## Single layers that contain sulfur: calculated energy above the bulk and band gap

This screening covered 15 single layers that contain sulfur. Their energy above the bulk and band gap were computed with rev-vdW-DF2 in Quantum ESPRESSO and are collected in the table.

<table>
<tr><th>crystal</th><th>energy above the bulk (J/m²)</th><th>band gap (eV)</th></tr>
<tr><td>HgSnS2</td><td>0.75</td><td>0.00</td></tr>
<tr><td>Ge5Sn3Se4S4</td><td>0.51</td><td>0.81</td></tr>
<tr><td>VWMoS6</td><td>0.44</td><td>0.00</td></tr>
<tr><td>ReW2S6</td><td>0.43</td><td>0.00</td></tr>
<tr><td>VWS4</td><td>0.43</td><td>0.00</td></tr>
<tr><td>As4Te3S3</td><td>0.42</td><td>0.94</td></tr>
<tr><td>ZrPtTe2S2</td><td>0.40</td><td>0.00</td></tr>
<tr><td>Nb2PdS6</td><td>0.38</td><td>0.00</td></tr>
<tr><td>Mo2SeS3</td><td>0.37</td><td>1.67</td></tr>
<tr><td>Mo2Te3S</td><td>0.35</td><td>1.09</td></tr>
<tr><td>TiS2</td><td>0.35</td><td>0.74</td></tr>
<tr><td>Bi2Sb2Te5S</td><td>0.33</td><td>0.70</td></tr>
<tr><td>ZrS2</td><td>0.32</td><td>1.10</td></tr>
<tr><td>HfS2</td><td>0.29</td><td>1.08</td></tr>
<tr><td>In6TeSe2S3</td><td>0.24</td><td>1.28</td></tr>
</table>

On the whole, the larger the band gap, the lower the energy above the bulk. The trend has exceptions. Ge5Sn3Se4S4 has a larger band gap than Nb2PdS6 (0.81 eV against 0.00 eV), yet its energy above the bulk, 0.51 J/m², is higher than that of Nb2PdS6, 0.38 J/m². Among the crystals that contain tungsten, 3 in number, the mean band gap is 0.00 eV, against 0.78 eV among the others.